# Calculated values of elastic constant C33, elastic constant C13, elastic constant C11 and maximum zone-centre phonon frequency without LO shift for crystals of space group P6/mmm

Calculations with PBE in VASP yield the elastic constant C33, elastic constant C13, elastic constant C11 and maximum zone-centre phonon frequency without LO shift for 11 crystals of space group P6/mmm. These values make up the table.

| crystal | C33 (GPa) | C13 (GPa) | C11 (GPa) | max. phonon at Γ, no LO shift (cm⁻¹) |
|---|---|---|---|---|
| NaTl2 | 23.3 | 13 | 30 | 106.04 |
| Zr | 196.5 | 47 | 165 | 144.98 |
| Ta | 427.2 | 82 | 286 | 146.68 |
| WSe3 | 148.2 | 18 | 117 | 253.34 |
| CaAl2 | 41.0 | 30 | 131 | 342.65 |
| Li3N | 145.6 | 7 | 125 | 671.38 |
| MgB2 | 258.7 | 41 | 428 | 688.77 |
| ZrB2 | 433.4 | 121 | 565 | 762.73 |
| TaB2 | 455.0 | 201 | 599 | 792.38 |
| ScH2Cl | 257.9 | 1 | 131 | 1308.55 |
| CdC6 | 2.1 | 0 | 410 | 1493.25 |

The elastic constant C11 is highest for TaB2 (599 GPa). It is lowest for NaTl2 (30 GPa). The elastic constant C11 broadly follows the elastic constant C33. WSe3 and CdC6 form an exception. The elastic constant C33 of WSe3 (148.2 GPa) is higher than that of CdC6 (2.1 GPa). Even so, the elastic constant C11 of WSe3 (117 GPa) is lower than that of CdC6 (410 GPa). The elastic constant C33 hardly separates Ta (427.2 GPa) from ZrB2 (433.4 GPa). The elastic constant C11 does, with 286 GPa against 565 GPa. The 3 crystals that contain boron have a mean elastic constant C11 of 531 GPa. The others average 174 GPa.